### The density of states near the Fermi level, substitution energy and change in volume per atom of some tantalum-doped crystals

This table covers 20 tantalum-doped crystals. For each one it gives the density of states near the Fermi level, substitution energy and change in volume per atom. We calculated these with r2SCAN, using the unnamed code.

```
crystal,crystal structure,defect,DOS within 0.4 eV of the Fermi level (states/eV per atom),substitution energy (eV),change in volume (%)
Zr6In2Co,P-62m,"Ta-doped, cell of 27 atoms",1.04,0.958,-1.094
Nb3Si,Pm-3n,"Ta-doped, cell of 32 atoms",1.02,0.149,-0.008
VIr,P4/mmm,"Ta-doped, cell of 32 atoms",0.97,-0.239,1.146
Nb3W,Pmmm,"Ta-doped, −0.8% biaxial strain in the (100) plane, cell of 32 atoms",0.97,0.031,-0.008
Ti6Ga2C,P4/mmm,"Ta-doped, cell of 36 atoms",0.92,0.257,0.144
NbIr,P4/mmm,"Ta-doped, cell of 32 atoms",0.79,-0.167,0.026
Nb4WMo3,P4/mmm,"Ta-doped, cell of 32 atoms",0.74,0.291,0.434
Ti3AlC,Pm-3m,"Ta-doped, cell of 40 atoms",0.66,0.747,0.285
PaN,rock salt,"Ta-doped, cell of 54 atoms",0.65,1.787,-1.326
TiCr2,cubic Laves,"Ta-doped, cell of 24 atoms",0.56,-0.264,0.383
W2B,I4/mcm,"Ta-doped, cell of 24 atoms",0.49,-0.613,0.616
Pt2W,Immm,"Ta-doped, cell of 27 atoms",0.48,-1.491,0.481
ZrPd7As2,I4/mmm,"Ta-doped, cell of 50 atoms",0.44,1.842,-0.325
Ti8C5,R-3m,"Ta-doped, cell of 26 atoms",0.44,0.291,0.244
BaSi2,CdI2 type,"Ta-doped, cell of 27 atoms",0.40,3.184,-2.142
Au5Sn,R32,"Ta-doped, cell of 24 atoms",0.33,0.536,0.109
TiCrN2,R-3m,"Ta-doped, cell of 28 atoms",0.28,1.773,1.117
HfSi,Pnma,"Ta-doped, cell of 32 atoms",0.26,0.840,-0.820
ReMoO6,P4mm,"Ta-doped, cell of 32 atoms",0.15,-2.799,1.563
HfB2,P6/mmm,"Ta-doped, cell of 24 atoms",0.13,1.054,-1.180
```

There is a trend in the table. Crystals with a larger change in volume per atom tend to have a lower substitution energy. Ta-doped TiCrN2 and Ta-doped Nb3W go against this trend. The change in volume per atom of Ta-doped TiCrN2 is larger (1.117 % against -0.008 %). But its substitution energy is higher (1.773 eV against 0.031 eV).

All defects here are neutral. The energies assume that atoms are exchanged with the pure elements.